# Comparing mean nearest-neighbour distance, ionisation energy, minimum direct gap and interlayer binding energy in sheets that contain bismuth

What the table holds is the mean nearest-neighbour distance, ionisation energy, minimum direct gap and interlayer binding energy of 6 sheets that contain bismuth, and every value comes from a PBE+D3(BJ) calculation run in Quantum ESPRESSO.

```
crystal                            form  mean nearest-neighbour distance (Å)  ionisation energy (eV)  minimum direct gap (eV)  binding energy of the two layers (J/m²)
Bi2S3             turned 180°, S over S                                2.775                     6.3                     1.11                                   0.1938
Bi2TeSe2        turned 180°, Se over Te                                2.942                     5.5                     0.79                                   0.3813
Bi2Te2Se           parallel, Te over Bi                                3.049                     5.1                     0.70                                   0.3776
Bi2Te3    parallel, Te over a deeper Te                                3.096                     5.0                     0.60                                   0.4545
BiSbTe3         turned 180°, Te over Sb                                3.054                     4.8                     0.57                                   0.4372
Bi2Se2S             parallel, Se over S                                2.874                     5.6                     0.56                                   0.3878
```

Nothing in the table has a mean nearest-neighbour distance above that of Bi2Te3, 3.096 Å, or below that of Bi2S3, 2.775 Å. Broadly, crystals with a higher ionisation energy have a smaller mean nearest-neighbour distance, though not every pair follows this. Take Bi2Te3 and BiSbTe3, though. The ionisation energy of Bi2Te3 is higher, 5.0 eV to 4.8 eV, but its mean nearest-neighbour distance, at 3.096 Å, is larger than the 3.054 Å of BiSbTe3.